For 11 crystals that contain nitrogen, the table gives the Poisson's ratio, maximum zone-centre phonon frequency without LO shift, bulk modulus and shear modulus as calculated with SevenNet-0 in SevenNet.

```
crystal	Poisson's ratio	max. phonon at Γ, no LO shift (cm⁻¹)	bulk modulus (GPa)	shear modulus (GPa)
Hf3MoN4 (P-6m2)	0.357	667.2	264	83.2
VWSiN (Pmm2)	0.417	468.8	275	48.3
Zr2SN (P4/mmm)	0.377	373.3	191	51.4
CrMoN2 (Pmm2)	0.373	649.1	342	94.9
CrW2MoN4 (P-3m1)	0.416	575.1	385	68.5
TiNbMoN3 (P3m1)	0.393	569.0	214	49.5
Hf2Ti3MoN6 (Cm)	0.349	577.8	259	86.6
GeSnN2 (P2_1/c)	0.295	646.5	34	16.1
Si3Ge2SnN8 (Pm)	0.328	989.9	177	69.0
CrW3C2N2 (Fmm2)	0.385	588.0	314	78.2
ZrNbCrN3 (Imm2)	0.394	479.9	282	64.2
```

For the maximum zone-centre phonon frequency without LO shift, the extremes are Si3Ge2SnN8 at 989.9 cm⁻¹ and Zr2SN at 373.3 cm⁻¹. In most cases, a crystal with a higher Poisson's ratio has a lower maximum zone-centre phonon frequency without LO shift. Compare CrW2MoN4 with Zr2SN. The Poisson's ratio of CrW2MoN4 is higher (0.416 against 0.377), while its maximum zone-centre phonon frequency without LO shift is higher (575.1 cm⁻¹ against 373.3 cm⁻¹). A second exception involves Hf3MoN4 and GeSnN2. Hf3MoN4 has the higher Poisson's ratio (0.357 against 0.295), yet its maximum zone-centre phonon frequency without LO shift of 667.2 cm⁻¹ is higher than the 646.5 cm⁻¹ found for GeSnN2. The Poisson's ratio of Zr2SN (0.377) is close to that of CrMoN2 (0.373). Their maximum zone-centre phonon frequency without LO shift, however, differs clearly: 373.3 cm⁻¹ for Zr2SN, 649.1 cm⁻¹ for CrMoN2.

Not all of these crystals are necessarily possible to make, and some exist only on paper. Calculations like these cannot settle that question.